Crystals of the Cu3Au type compared by maximum zone-centre phonon frequency without LO shift, minimum optical phonon frequency and density of states near the Fermi level

For 17 crystals of the Cu3Au type the table gives maximum zone-centre phonon frequency without LO shift, minimum optical phonon frequency and density of states near the Fermi level. The numbers were calculated with r2SCAN, run in VASP 6.6.1.

| crystal | max. phonon at Γ, no LO shift (cm⁻¹) | min. optical phonon at Γ (cm⁻¹) | DOS within 0.2 eV of the Fermi level (states/eV per atom) |
|---|---|---|---|
| Pt3Rh | 203 | 127.4 | 1.709 |
| TaPd3 | 201 | 105.1 | 1.579 |
| NiPt3 | 204 | 116.4 | 1.337 |
| TaW3 | 198 | 94.4 | 1.284 |
| GaIr3 | 192 | 80.9 | 1.089 |
| AlIr3 | 260 | 98.0 | 0.992 |
| Fe3Pd | 279 | 121.2 | 0.982 |
| Ir3Si | 210 | 61.7 | 0.953 |
| FeNi3 | 289 | 212.0 | 0.598 |
| LaIn3 | 142 | 68.1 | 0.515 |
| Fe3Si | 356 | 228.3 | 0.486 |
| PaIr3 | 168 | 127.8 | 0.446 |
| YPd3 | 185 | 121.8 | 0.410 |
| MgIn3 | 162 | 61.3 | 0.357 |
| Cu3Pd | 244 | 149.9 | 0.344 |
| InCd3 | 118 | 56.4 | 0.325 |
| CrAl3 | 363 | 238.7 | 0.304 |

Looking at density of states near the Fermi level, the range runs from 0.304 states/eV per atom for CrAl3 up to 1.709 states/eV per atom for Pt3Rh. In this table, density of states near the Fermi level and minimum optical phonon frequency show no clear relation.